Listed here are 12 crystals that contain gallium with their electronic permittivity and band gap, calculated at the r2SCAN level using the unnamed code. All structures had first been relaxed using PBEsol. I obtained the mean atomic mass from the formula, not from the calculations.

| crystal | structure | electronic relative permittivity | band gap (eV) | mean atomic mass (u) |
|---|---|---|---|---|
| Al2GaN3 | Cmc2_1 | 4.567 | 3.90 | 28 |
| Al2GaInN4 | I-4 | 5.185 | 2.55 | 37 |
| MgScGaSnN4 | Pm | 5.757 | 1.68 | 39 |
| ScGa2InN4 | P3m1 | 6.113 | 1.51 | 44 |
| Y3ScGa2N6 | Cm | 6.166 | 2.17 | 45 |
| Ga6PN5 | P31m | 6.390 | 1.77 | 43 |
| Sc3Ga2InN6 | C2/m | 8.067 | 2.06 | 39 |
| Sc3GaIn2N6 | C2/m | 8.091 | 2.21 | 43 |
| GaAlP2 | Pmc2_1 | 8.279 | 1.71 | 40 |
| Sc4GaInN6 | Pm | 8.355 | 1.45 | 37 |
| Sc3GaN4 | C2/m | 8.710 | 0.97 | 33 |
| Ga2AsP | R3m | 10.291 | 1.48 | 61 |

Of the crystals in the table, Al2GaN3 has the largest band gap (3.90 eV) and Sc3GaN4 the smallest (0.97 eV). Crystals with a higher electronic permittivity mostly have a smaller band gap. Compared with MgScGaSnN4, Sc3GaIn2N6 has a higher electronic permittivity, 8.091 against 5.757. Its band gap, however, is larger: 2.21 eV for Sc3GaIn2N6 and 1.68 eV for MgScGaSnN4. Taking the 3 crystals that contain aluminium as a group, I obtain a mean band gap of 2.72 eV, against 1.70 eV for all other entries.

These calculations say nothing about whether every crystal listed can be made, and some exist only on paper.